**Crystals of space group Cm that contain oxygen and their band gap, density and lattice parameter c**

The table lists the band gap, density and lattice parameter c of 7 crystals of space group Cm that contain oxygen. We calculate all values with PBEsol+D3(BJ) in SIESTA.

| crystal | band gap (eV) | density (g/cm³) | c (Å) |
|---|---|---|---|
| SiGeN2O | 3.616 | 3.87 | 4.95 |
| LuAlGa2O6 | 2.735 | 6.42 | 5.96 |
| In2SiGeO7 | 2.320 | 5.44 | 4.82 |
| Zn2Al3InO8 | 2.307 | 5.19 | 5.50 |
| AlGa2InO6 | 2.166 | 5.62 | 5.92 |
| Ga3InO6 | 1.691 | 6.13 | 5.97 |
| Mg2ZnCdO4 | 1.383 | 4.76 | 5.76 |

As a rule, the table shows a larger lattice parameter c for crystals whose density is higher. The trend breaks for In2SiGeO7 and Mg2ZnCdO4. Although the density of In2SiGeO7 is higher (5.44 g/cm³, compared with 4.76 g/cm³ for Mg2ZnCdO4), the lattice parameter c of In2SiGeO7 is smaller (4.82 Å, compared with 5.76 Å). If we split the table, the 3 crystals that contain gallium reach a mean lattice parameter c of 5.95 Å, and the rest reach 5.26 Å. The largest lattice parameter c we find is that of Ga3InO6, 5.97 Å, and the smallest lattice parameter c is that of In2SiGeO7, 4.82 Å. PBEsol+D3(BJ) usually gives band gaps that are smaller than the measured values.